Below are calculated values for 13 crystals that contain sulfur. The table gives the net spin moments per atom, computed with PBEsol in GPAW 26.7.0. The mean atomic mass column is not computed. It is fixed by the chemical formula.

```
crystal        structure  net moment per atom (μB)  mean atomic mass (u)
Mn3RuS8              R-3                      0.25                  43.5
Mn3Co3S2O4          C2/m                      0.93                  39.1
MnCoS       half-Heusler                      1.33                  48.6
Fe4Se3S3             R32                      0.15                  55.6
Cr2CuTe2S2            Cm                      0.74                  69.6
FeSO4               Cmcm                      0.67                  25.3
Mn2ZnS3             C2/c                      1.45                  45.2
FeS                 R-3m                      0.00                  44.0
ZrHfTi2S8           Pmm2                      0.02                  51.8
Li2VS2              Fmm2                      0.37                  25.8
MnS2                Pnnm                      0.00                  39.7
Mn3Se2S             C2/m                      0.00                  59.1
Fe2NiS4           spinel                      0.27                  42.7
```

The mean atomic mass does not follow the net spin moment per atom in any clear way here.